Calculated densities of crystals of space group P3m1

Using UPET at the PET-OMat-S level, I obtained the densities for 12 crystals of space group P3m1, as tabulated below. Unlike the other columns, the mean atomic mass requires no calculation and is derived from the formula alone.

```
crystal	mean atomic mass (u)	density (g/cm³)
NbCrW3N5	76.6	12.5
Ta4WCN4	97.6	14.8
HfSiC2	57.6	7.2
Nb3W2Mo	123.7	12.1
Si5Ge2Sn	50.5	3.7
ScAlGa2N4	33.4	4.6
CoNiGe	63.4	9.0
Nb3VC2	58.9	7.3
Y2Al5BN8	27.2	3.8
Co7Rh3	72.1	10.0
Al4InPN6	28.1	4.0
YInN2	57.9	5.6
```

I find the highest density for Ta4WCN4 and the lowest for Si5Ge2Sn, at 14.8 g/cm³ and 3.7 g/cm³ respectively. I observe a tendency for the mean atomic mass to increase along with the density, with some exceptions. An exception: Al4InPN6 has a higher density than Si5Ge2Sn (4.0 g/cm³ against 3.7 g/cm³), yet its mean atomic mass of 28.1 u is lower than the 50.5 u of Si5Ge2Sn. The lower density of Si5Ge2Sn compared with Al4InPN6 comes from its larger volume per atom, 22.866 Å³ against 11.608 Å³. Density equals the mean atomic mass over the volume per atom, so the extra room outweighs the heavier atoms of Si5Ge2Sn.